# Computed elastic constant C12, mean nearest-neighbour distance and elastic constant C44 for a set of crystals of three elements

This table summarises the elastic constant C12, mean nearest-neighbour distance and elastic constant C44 of 7 crystals of three elements. Each value comes from a MACE-MPA-0 calculation run in MACE.

```
crystal	C12 (GPa)	mean nearest-neighbour distance (Å)	C44 (GPa)
SnSiO4 (P-42_1m)	144.57	1.8408	129.3
TiMo3C4 (P-6m2)	256.95	2.1823	100.8
AlNiCu (P3m1)	89.94	2.4705	50.8
AlSb2P3 (P-6m2)	65.39	2.5140	11.5
CdFeCo2 (P4/mmm)	105.54	2.5290	96.5
GdGaGe (P-6m2)	56.84	2.6901	65.2
TbGaCd2 (Heusler)	50.83	3.0929	17.8
```

The elastic constant C12 and the mean nearest-neighbour distance broadly move in opposite directions: crystals with a higher elastic constant C12 mostly show a smaller mean nearest-neighbour distance. The tendency does not hold for TiMo3C4 and SnSiO4. The elastic constant C12 is 256.95 GPa for TiMo3C4 and 144.57 GPa for SnSiO4, while the mean nearest-neighbour distance is 2.1823 Å and 1.8408 Å respectively, so the mean nearest-neighbour distance of TiMo3C4 is larger. At 3.0929 Å, the mean nearest-neighbour distance of TbGaCd2 is the largest in the set. At the other end, SnSiO4 has a mean nearest-neighbour distance of 1.8408 Å.